Crystals of space group R-3m: longitudinal speed of sound, shear modulus, elastic constant C33 and Debye temperature

The table lists longitudinal speed of sound, shear modulus, elastic constant C33 and Debye temperature for 7 crystals of space group R-3m, calculated with SevenNet-l3i5 in SevenNet.

```
crystal     longitudinal speed of sound (km/s)  shear modulus (GPa)  C33 (GPa)  elastic Debye temperature (K)
CrMoC2                                     7.8                   94     379.73                          562.1
NaAlO2                                     8.6                   87     274.64                          772.9
Ta2Al3Co                                   5.4                   77     326.03                          386.7
Hf2CO                                      4.8                   74     259.61                          347.2
CdPbSe2                                    3.4                   21      84.45                          187.8
AlAgTe2                                    3.1                    8      73.98                          130.9
Cs2LiLuCl6                                 2.7                    8      34.69                          154.5
```

The elastic constant C33 ranges from 34.69 GPa for Cs2LiLuCl6 to 379.73 GPa for CrMoC2. There is a general tendency for a higher shear modulus to go with a higher elastic constant C33. A departure from this pattern is seen for NaAlO2 and Ta2Al3Co. Their shear moduli are 87 GPa and 77 GPa, so NaAlO2 has the higher shear modulus, but the elastic constants C33 are 274.64 GPa and 326.03 GPa, so the elastic constant C33 of NaAlO2 is lower.